**Films that contain nitrogen: band gap and electron affinity**

Here we give calculated band gap and electron affinity for 9 films that contain nitrogen. All values come from PBEsol runs in VASP.

| crystal | crystal structure | film | band gap (eV) | electron affinity (eV) |
|---|---|---|---|---|
| NaLiH4N2(010) | Fdd2 | 8.4 Å | 2.33 | 1.69 |
| ScAlN2(101) | I4_1/amd | 7.7 Å | 1.32 | 2.07 |
| YScN2(010) | C2/m | 6.6 Å | 0.88 | 2.18 |
| Y4InN5(010) | Immm | 4.8 Å | 1.11 | 2.31 |
| Sc3InN4(100) | I4/mmm | 6.8 Å | 1.26 | 2.75 |
| YScInN3(11-20) | P3m1 | 5.0 Å | 0.46 | 3.17 |
| MgZnNF(11-20) | P-6m2 | 5.3 Å | 1.37 | 3.23 |
| InN(110) | zinc blende | 3.5 Å | 1.17 | 4.36 |
| AlGaInN3(001) | P2_1 | 14.7 Å | 1.61 | 4.55 |

In this set, the band gap is largest for NaLiH4N2(010) (2.33 eV) and smallest for YScInN3(11-20) (0.46 eV). Within this set, band gap and electron affinity appear unrelated.